A look at density and bulk modulus in crystals of space group R3m

What follows are the calculated density and bulk modulus of 9 crystals of space group R3m. The method was SevenNet-0, and the program was SevenNet 0.13.0.

| crystal | density (g/cm³) | bulk modulus (GPa) |
|---|---|---|
| ZrSn3TeS7 | 4.39 | 29.19 |
| ZrHf2NbO8 | 8.47 | 235.23 |
| HfTi2Nb2N5 | 8.28 | 270.82 |
| LiAlSe2 | 3.37 | 32.18 |
| In7Ni4Sb | 8.02 | 76.80 |
| Mg2Hg3SeS4 | 5.43 | 46.57 |
| Ga5Sb2As2P | 5.05 | 48.34 |
| HfTa2Nb2C5 | 11.29 | 292.40 |
| AlAgSeO | 4.99 | 54.07 |

The bulk modulus is highest for HfTa2Nb2C5 (292.40 GPa) and lowest for ZrSn3TeS7 (29.19 GPa). Crystals with a higher density tend to have a higher bulk modulus as well. The tendency does not hold for Mg2Hg3SeS4 and AlAgSeO. Of the two, Mg2Hg3SeS4 has the higher density, at 5.43 g/cm³ compared with 4.99 g/cm³. But its bulk modulus of 46.57 GPa is lower than the 54.07 GPa of AlAgSeO. The mean bulk modulus comes to 266.15 GPa for the 3 crystals that contain hafnium. It comes to 47.86 GPa for all the others.